The table below lists the band gaps of 13 crystals that contain scandium, calculated with PBE in VASP. All calculations start from structures relaxed beforehand with PBEsol. The mean atomic mass in the table is not a calculated result but follows directly from the chemical formula.

<table>
<tr><th>crystal</th><th>band gap (eV)</th><th>mean atomic mass (u)</th></tr>
<tr><td>ScGe2SbTe5 (Cm)</td><td>0.30</td><td>105.6</td></tr>
<tr><td>CsScBr3 (P6_3/mmc)</td><td>0.00</td><td>83.5</td></tr>
<tr><td>ScInCu2 (Heusler)</td><td>0.00</td><td>71.7</td></tr>
<tr><td>ScNi6Te2C2 (Pm)</td><td>0.00</td><td>61.5</td></tr>
<tr><td>Sc2AlAs3 (P-6m2)</td><td>0.00</td><td>56.9</td></tr>
<tr><td>Sc2NbPbO6 (R32)</td><td>0.00</td><td>48.6</td></tr>
<tr><td>Sc2ReO5 (P4/n)</td><td>0.70</td><td>44.5</td></tr>
<tr><td>Sc3In2N5 (I4/mmm)</td><td>0.42</td><td>43.5</td></tr>
<tr><td>LuScNi4O8 (C2/m)</td><td>0.00</td><td>41.6</td></tr>
<tr><td>Sc2GaInN4 (R-3m)</td><td>1.71</td><td>41.3</td></tr>
<tr><td>Sc3Ga2N5 (Immm)</td><td>1.02</td><td>34.4</td></tr>
<tr><td>Sc2AlGaO6 (R3)</td><td>4.31</td><td>28.3</td></tr>
<tr><td>ScAlN2 (P4/mmm)</td><td>0.67</td><td>25.0</td></tr>
</table>

The table shows a tendency for the mean atomic mass to be lower in crystals whose band gap is larger. The comparison of ScGe2SbTe5 with Sc2AlAs3 departs from the trend: the band gap is 0.30 eV for ScGe2SbTe5 and 0.00 eV for Sc2AlAs3, but the mean atomic mass is 105.6 u and 56.9 u, so ScGe2SbTe5 has the higher value.

The trend also fails for Sc2GaInN4 relative to ScAlN2. Although the band gap of Sc2GaInN4, at 1.71 eV, is larger than the 0.67 eV of ScAlN2, the mean atomic mass of Sc2GaInN4 is higher, with 41.3 u compared with 25.0 u. Of the crystals in the table, 3 contain gallium. Their mean band gap is 2.35 eV, against 0.21 eV for the others.